**Summary of defect formation energy and outward shift of the neighbours for zinc vacancies**

The table below lists the defect formation energy and outward shift of the neighbours of 9 zinc vacancies, calculated at the PET-OMat-S level with UPET.

```
crystal     crystal structure                                                               defect  defect formation energy (eV)  mean outward shift of neighbours (Å)
ScZnInO4                  R3m                                         Zn vacancy, cell of 48 atoms                          5.33                                  0.37
Mg2Zn5O7                  R3m                           Zn vacancy (site 1 of 5), cell of 41 atoms                          5.26                                  0.26
ZnSnN2                    R3m                                         Zn vacancy, cell of 27 atoms                          4.30                                  0.26
Mg2ZnO3                 P-3m1                                         Zn vacancy, cell of 23 atoms                          5.03                                  0.09
Li2ZnCdP2                 R3m                                         Zn vacancy, cell of 23 atoms                          2.36                                  0.09
Zn3CdAs8                 C222                           Zn vacancy (site 2 of 2), cell of 23 atoms                          1.03                                  0.03
ZnCdTe2                   R3m                                         Zn vacancy, cell of 27 atoms                          2.18                                 -0.10
ZnTe                    I-4m2  Zn vacancy, −1% biaxial strain in the (001) plane, cell of 31 atoms                          1.17                                 -0.17
La2ZnNiSb4              P-4m2                                         Zn vacancy, cell of 31 atoms                         -0.11                                 -0.21
```

On the whole, crystals with a larger outward shift of the neighbours also have a higher defect formation energy. The Zn vacancy in ZnSnN2 and the Zn vacancy in Mg2ZnO3 are an exception: the outward shift of the neighbours of the Zn vacancy in ZnSnN2 is larger (0.26 Å against 0.09 Å), but its defect formation energy of 4.30 eV is lower than that of the Zn vacancy in Mg2ZnO3 (5.03 eV). The defects are neutral, and their energies are for atoms exchanged with the pure elements.